The table covers 8 carbon vacancies in crystals that contain carbon. Its columns give the maximum shift of a host atom and density of states near the Fermi level, as calculated with r2SCAN in the unnamed plane-wave code.

```
crystal,crystal structure,defect,max. shift of a host atom (Å),DOS within 0.4 eV of the Fermi level (states/eV per atom)
Si4Ge3C,P-43m,"C vacancy, cell of 63 atoms",0.027,0.146
LuYB4C4,P4/m,"C vacancy, cell of 39 atoms",0.513,0.168
Ge3C,P2/m,"C vacancy, cell of 31 atoms",1.686,0.187
ScNbC2,R-3m,"C vacancy, −0.5% biaxial strain in the (0001) plane, cell of 27 atoms",0.145,0.206
Hf3Ti3C2N4,Cm,"C vacancy (next to 4 Hf and 2 Ti), cell of 35 atoms",0.145,0.326
Ta6C2N,P312,"C vacancy (site 2 of 2), cell of 26 atoms",0.035,0.340
Hf4CN2,I4/mmm,"C vacancy, cell of 34 atoms",0.055,0.443
TiMo2SiC4,P3m1,"C vacancy (site 6 of 8), cell of 47 atoms",0.504,0.451
```

These crystals show no clear trend in the density of states near the Fermi level with the maximum shift of a host atom. A similar maximum shift of a host atom does not mean a similar density of states near the Fermi level. The C vacancy in LuYB4C4 and the C vacancy in TiMo2SiC4 have a maximum shift of a host atom of 0.513 Å and 0.504 Å, but a density of states near the Fermi level of 0.168 states/eV per atom and 0.451 states/eV per atom.